Crystals that contain dysprosium: density and volume per atom

Here we list density and volume per atom for 12 crystals that contain dysprosium. The calculations used PET-OMat-S and were run in UPET. Note on mean atomic mass: it is derived from the formula alone.

<table>
<tr><th>crystal</th><th>structure</th><th>density (g/cm³)</th><th>mean atomic mass (u)</th><th>volume per atom (Å³)</th></tr>
<tr><td>DyPtBi</td><td>half-Heusler</td><td>12.3</td><td>188.85</td><td>25.5</td></tr>
<tr><td>DyBi</td><td>rock salt</td><td>9.7</td><td>185.74</td><td>31.7</td></tr>
<tr><td>Dy2NiIr</td><td>Heusler</td><td>12.2</td><td>143.98</td><td>19.7</td></tr>
<tr><td>LiDyPd4</td><td>F-43m</td><td>9.2</td><td>99.19</td><td>17.9</td></tr>
<tr><td>DyP</td><td>rock salt</td><td>7.1</td><td>96.74</td><td>22.7</td></tr>
<tr><td>CeDyFe2Si2</td><td>P4mm</td><td>7.3</td><td>78.41</td><td>17.8</td></tr>
<tr><td>DyLuZn17</td><td>R3m</td><td>7.9</td><td>76.26</td><td>16.0</td></tr>
<tr><td>DyFeNi4</td><td>P-6m2</td><td>9.1</td><td>75.52</td><td>13.7</td></tr>
<tr><td>RbKDy2S4</td><td>C2/m</td><td>4.4</td><td>72.23</td><td>27.0</td></tr>
<tr><td>DyTaO4</td><td>P2/c</td><td>9.0</td><td>67.91</td><td>12.6</td></tr>
<tr><td>DyCo2Si2</td><td>I4/mmm</td><td>7.6</td><td>67.31</td><td>14.6</td></tr>
<tr><td>DyAlO3</td><td>R-3c</td><td>7.6</td><td>47.50</td><td>10.3</td></tr>
</table>

In most cases, the volume per atom is larger where the mean atomic mass is higher. This is a tendency, not a rule. One exception is LiDyPd4. It has a higher mean atomic mass than RbKDy2S4 (99.19 u against 72.23 u), but its volume per atom is smaller (17.9 Å³ against 27.0 Å³). DyBi has the largest volume per atom in the table, 31.7 Å³. DyAlO3 has the smallest volume per atom, 10.3 Å³.